### Computed formation energy and volume per atom for crystals of space group Im-3m

Below are the formation energy and volume per atom for 13 crystals of space group Im-3m. I computed every value with PBEsol in Quantum ESPRESSO.

| crystal | formation energy (eV/atom) | volume per atom (Å³) |
|---|---|---|
| Tl4Pt | 0.138 | 28.1 |
| Li7Mg | −0.019 | 20.1 |
| Li3Mg5 | −0.047 | 20.7 |
| YAl4Ni3 | −0.062 | 14.7 |
| Nb7Au | −0.067 | 17.3 |
| MnAl4 | −0.072 | 17.3 |
| MgCd3Ag4 | −0.129 | 18.0 |
| Sc4Cu3Au | −0.410 | 17.2 |
| Sc4AlRu3 | −0.501 | 16.5 |
| Sc4Al3Ru | −0.504 | 18.0 |
| ScZr3Ru4 | −0.651 | 16.6 |
| Ti3AlRu4 | −0.772 | 13.8 |
| La3YSc4O12 | −3.372 | 12.9 |

Of all rows, Tl4Pt shows the largest volume per atom, at 28.1 Å³. The smallest volume per atom belongs to La3YSc4O12, at 12.9 Å³. Crystals with a higher formation energy mostly have a larger volume per atom as well, though not in every case. YAl4Ni3 and Sc4Al3Ru do not fit the trend: formation energy −0.062 eV/atom against −0.504 eV/atom, yet volume per atom 14.7 Å³ against 18.0 Å³, so the volume per atom of YAl4Ni3 is smaller.